For 7 crystals that contain tellurium, the effective electron mass, mean nearest-neighbour distance and effective hole mass given below were calculated with r2SCAN+D4, using VASP 6.6.1. The mean atomic mass given in the table derives from the formula alone.

```
crystal    structure  electron mass (mₑ)  mean nearest-neighbour distance (Å)  hole mass (mₑ)  mean atomic mass (u)
Sb2TeSeS          Pm                0.44                                2.818           0.308                    96
K3NaTe2O6        P-3                1.18                                2.138           2.041                    41
Sb2Te2Se         R3m                0.12                                2.952           0.284                   116
Si2Te3S           Cm                0.55                                2.335           1.431                    79
MgZn3Te4        P3m1                0.13                                2.654           0.310                    91
TeBr2         rutile                0.48                                2.781           1.122                    96
SiTeS           Ima2                0.55                                2.266           1.001                    63
```

Of the crystals listed, K3NaTe2O6 has the largest effective electron mass (1.18 mₑ) and Sb2Te2Se the smallest (0.12 mₑ). Crystals with a larger effective electron mass generally have a larger effective hole mass as well. Sb2TeSeS departs from this tendency: its effective electron mass is larger than that of MgZn3Te4 (0.44 mₑ against 0.13 mₑ), yet its effective hole mass is smaller (0.308 mₑ against 0.310 mₑ).